Computed density, volume per atom and elastic constant C13 across crystals that contain indium

The table below lists the density, volume per atom and elastic constant C13 of 12 crystals that contain indium, all calculated with PET-OMat-S in UPET.

```json
[
  {"crystal": "AlIn6As2P5 (R3m)", "density (g/cm³)": 4.58, "volume per atom (Å³)": 26.45, "C13 (GPa)": 31},
  {"crystal": "Ga3In4AsN6 (R3m)", "density (g/cm³)": 6.18, "volume per atom (Å³)": 15.89, "C13 (GPa)": 34},
  {"crystal": "In2B2SbAsN2 (R3m)", "density (g/cm³)": 6.00, "volume per atom (Å³)": 16.47, "C13 (GPa)": 42},
  {"crystal": "Al2InAs2P (I-4m2)", "density (g/cm³)": 3.97, "volume per atom (Å³)": 24.37, "C13 (GPa)": 48},
  {"crystal": "CuInS2 (I-42d)", "density (g/cm³)": 4.63, "volume per atom (Å³)": 21.73, "C13 (GPa)": 55},
  {"crystal": "Cr3In2 (R-3m)", "density (g/cm³)": 7.80, "volume per atom (Å³)": 16.42, "C13 (GPa)": 73},
  {"crystal": "Ga3InN4 (P3m1)", "density (g/cm³)": 6.16, "volume per atom (Å³)": 12.81, "C13 (GPa)": 74},
  {"crystal": "Sc2AlInN4 (R-3m)", "density (g/cm³)": 5.36, "volume per atom (Å³)": 11.13, "C13 (GPa)": 88},
  {"crystal": "YSc3In4N8 (P3m1)", "density (g/cm³)": 5.25, "volume per atom (Å³)": 15.71, "C13 (GPa)": 93},
  {"crystal": "Sc3Al3In5BN12 (P31m)", "density (g/cm³)": 5.07, "volume per atom (Å³)": 13.23, "C13 (GPa)": 95},
  {"crystal": "Mn3In2Co3 (P-4m2)", "density (g/cm³)": 8.29, "volume per atom (Å³)": 14.30, "C13 (GPa)": 97},
  {"crystal": "In3Co3Ni2Pd4 (P3m1)", "density (g/cm³)": 9.92, "volume per atom (Å³)": 14.85, "C13 (GPa)": 98}
]
```

- In3Co3Ni2Pd4 has the highest elastic constant C13 in the table at 98 GPa, while AlIn6As2P5 has the lowest at 31 GPa.
- There is a general tendency for the elastic constant C13 to be lower where the volume per atom is larger, with some exceptions.
- This does not hold for In3Co3Ni2Pd4 and Sc2AlInN4: the volume per atom of In3Co3Ni2Pd4 is larger (14.85 Å³ compared with 11.13 Å³), but its elastic constant C13 is higher, 98 GPa against 88 GPa.
- The 4 crystals that contain arsenic have a mean elastic constant C13 of 39 GPa, against 84 GPa for the rest.
- For In2B2SbAsN2 and Cr3In2 the volume per atom is practically the same (16.47 Å³ and 16.42 Å³), whereas the elastic constant C13 comes out at 42 GPa and 73 GPa respectively.